**Band gap and surface energy of films that contain scandium, computed values**

The table below lists the band gap and surface energy of 10 films that contain scandium, all calculated with PBE in SIESTA 5.4.2.

| crystal | crystal structure | film | band gap (eV) | surface energy (J/m²) |
|---|---|---|---|---|
| Sc2VN3(10-10) | P-3m1 | 13.3 Å | 0.00 | 2.5 |
| YSc5N6(100) | C2/m | 4.9 Å | 0.00 | 3.1 |
| Sc2Si2O7(110) | C2/m | 15.4 Å | 3.92 | 0.9 |
| Sc3InN4(010) | C2/m | 4.9 Å | 0.00 | 2.6 |
| ScN(110) | rock salt | 11.2 Å | 0.00 | 2.9 |
| ScV2BrN2(11-20) | P-6m2 | 9.4 Å | 0.00 | 0.6 |
| Sc2BiBrO4(101) | P4/mmm | 10.8 Å | 2.71 | 0.5 |
| ScHf3(0001) | P6_3/mmc | 5.0 Å | 0.00 | 1.7 |
| ScGaO3(100) | C2/m | 6.3 Å | 3.55 | 0.5 |
| YScIn2N4(010) | C2/m | 8.4 Å | 0.00 | 2.0 |

- Taken separately, the 3 crystals that contain oxygen average 0.6 J/m² in surface energy, and the rest average 2.2 J/m².
- The band gap and the surface energy tend to move in opposite directions: where the band gap is larger, the surface energy is mostly lower.
- The tendency does not hold for every pair. Sc2Si2O7(110) has the larger band gap (3.92 eV against 2.71 eV for Sc2BiBrO4(101)), yet its surface energy of 0.9 J/m² is higher than that of Sc2BiBrO4(101), at 0.5 J/m².